GPAW calculations with PBEsol gave the lattice parameter a, density and maximum atomic spin moment of the 10 crystals of space group R-3c that contain oxygen in the table. Unlike the other columns, the mean atomic mass is fixed by the formula alone.

| crystal | mean atomic mass (u) | a (Å) | density (g/cm³) | max. spin moment of an atom (μB) |
|---|---|---|---|---|
| MnCO3 | 23 | 4.76 | 3.78 | 4.4 |
| FeBO3 | 23 | 4.62 | 4.29 | 3.8 |
| FeCO3 | 23 | 4.67 | 4.08 | 3.5 |
| Cr2O3 | 30 | 4.85 | 5.40 | 2.4 |
| VBO3 | 22 | 4.61 | 4.12 | 1.8 |
| LaVO3 | 48 | 5.55 | 6.71 | 1.7 |
| NiCO3 | 24 | 4.57 | 4.51 | 1.5 |
| Fe2O3 | 32 | 4.73 | 6.19 | 0.9 |
| TiBO3 | 21 | 4.66 | 3.83 | 0.8 |
| CeCoO3 | 49 | 5.44 | 7.72 | 0.8 |

Crystals with a higher mean atomic mass tend to have a larger lattice parameter a. The tendency fails for NiCO3 compared with TiBO3. Its mean atomic mass is higher (24 u against 21 u), but its lattice parameter a is smaller (4.57 Å against 4.66 Å).